## Table of mean nearest-neighbour distance, density of states near the Fermi level and formation energy for crystals that contain bismuth

Calculations with AM05 in SIESTA were carried out for 9 crystals that contain bismuth, and the resulting mean nearest-neighbour distance, density of states near the Fermi level and formation energy are tabulated below. The mean atomic mass is not a calculated result but follows from the formula.

```
crystal             mean atomic mass (u)  mean nearest-neighbour distance (Å)  DOS within 0.2 eV of the Fermi level (states/eV per atom)  formation energy (eV/atom)
La2Bi (I4/mmm)                    162.27                                3.349                                                      1.338                     −0.7502
Li2NbBiSe6 (R-3)                   78.96                                2.614                                                      0.740                     −0.5420
GeBi3 (Cm)                        174.89                                2.907                                                      0.538                      0.1105
CaSnBi2 (P4/mmm)                  144.19                                3.416                                                      0.536                     −0.4363
BiSb (zinc blende)                165.37                                3.076                                                      0.463                      0.2832
PdBiSb (P-1)                      145.72                                2.788                                                      0.398                     −0.2411
NaBi (P4/mmm)                     115.98                                3.424                                                      0.372                     −0.3150
TiInBi2O6 (Amm2)                   67.66                                2.003                                                      0.329                     −1.6641
BaBiO3 (C2/m)                      78.86                                2.292                                                      0.071                     −1.8452
```

Among the crystals listed, the formation energy is highest for BiSb at 0.2832 eV/atom and lowest for BaBiO3 at −1.8452 eV/atom. Where the mean atomic mass is higher, the formation energy is usually higher too. An exception is La2Bi: its mean atomic mass is higher than that of NaBi (162.27 u against 115.98 u), yet its formation energy is lower (−0.7502 eV/atom against −0.3150 eV/atom). The mean atomic mass of Li2NbBiSe6 (78.96 u) is close to that of BaBiO3 (78.86 u), while the formation energy differs markedly: −0.5420 eV/atom against −1.8452 eV/atom.